Results for crystals of space group C222 that contain oxygen: lattice parameter b, formation energy and lattice parameter a

The table lists 12 crystals of space group C222 that contain oxygen together with their lattice parameter b, formation energy and lattice parameter a. All values were calculated with LDA in VASP.

| crystal | b (Å) | formation energy (eV/atom) | a (Å) |
|---|---|---|---|
| Zr3HfO8 | 10.5501 | -3.844 | 5.612 |
| HfSi2O6 | 9.7702 | -3.267 | 5.156 |
| ZrSi2O6 | 9.8647 | -3.228 | 5.156 |
| Nb3VO8 | 8.5424 | -2.901 | 5.556 |
| Nb3WO8 | 8.4832 | -2.784 | 5.614 |
| NbV3O8 | 9.2989 | -2.774 | 5.322 |
| Si2GeO6 | 8.9852 | -2.705 | 5.111 |
| Si2SnO6 | 9.4752 | -2.583 | 5.183 |
| NbW3O8 | 8.2306 | -2.399 | 5.585 |
| ZrGe2O6 | 10.1782 | -2.392 | 5.409 |
| TiGe2O6 | 9.6617 | -2.332 | 5.371 |
| Ge2SnO6 | 9.7026 | -1.729 | 5.448 |

The formation energy is highest for Ge2SnO6 (-1.729 eV/atom) and lowest for Zr3HfO8 (-3.844 eV/atom). Knowing the formation energy of a crystal here tells us little about its lattice parameter b. The two are not clearly related. Of the crystals in the table, 4 contain germanium. These have a mean formation energy of -2.289 eV/atom. The other crystals have a mean of -2.973 eV/atom. NbW3O8 has a formation energy of -2.399 eV/atom and ZrGe2O6 one of -2.392 eV/atom, so the two are nearly equal in this respect. Their lattice parameter b tells a different story: 8.2306 Å for NbW3O8, 10.1782 Å for ZrGe2O6.